**Table of density, formation energy and mean nearest-neighbour distance for crystals that contain rhodium**

This table covers 7 crystals that contain rhodium. It gives their density, formation energy and mean nearest-neighbour distance, calculated with MS1. The program was VASP. Mean atomic mass comes from the chemical formula alone, not from the calculations.

| crystal | structure | mean atomic mass (u) | density (g/cm³) | formation energy (eV/atom) | mean nearest-neighbour distance (Å) |
|---|---|---|---|---|---|
| Al2RhIr | Heusler | 87.3 | 10.9 | -1.123 | 2.582 |
| Al3Rh2Ru | P4/mmm | 64.6 | 8.1 | -1.099 | 2.562 |
| Ta3NbRh12 | Im-3m | 116.9 | 13.6 | -0.654 | 2.723 |
| TaNbRh6 | P4/mmm | 111.4 | 12.9 | -0.639 | 2.724 |
| TaNb3Rh12 | Im-3m | 105.9 | 12.3 | -0.621 | 2.725 |
| TaRh6Mo | P-6m2 | 111.8 | 13.2 | -0.459 | 2.686 |
| Cu2Rh | Immm | 76.7 | 10.4 | 0.116 | 2.567 |

The mean nearest-neighbour distance is largest for TaNb3Rh12, 2.725 Å, and smallest for Al3Rh2Ru, 2.562 Å. As a rule, the density is higher where the mean nearest-neighbour distance is larger. The rule is not strict. Not every pair fits. For TaNb3Rh12 the mean nearest-neighbour distance is 2.725 Å and the density is 12.3 g/cm³. For Ta3NbRh12 they are 2.723 Å and 13.6 g/cm³. The density of TaNb3Rh12 is lower, although its mean nearest-neighbour distance is larger. Al3Rh2Ru and Cu2Rh have nearly the same mean nearest-neighbour distance: 2.562 Å and 2.567 Å. Their density differs clearly: 8.1 g/cm³ and 10.4 g/cm³.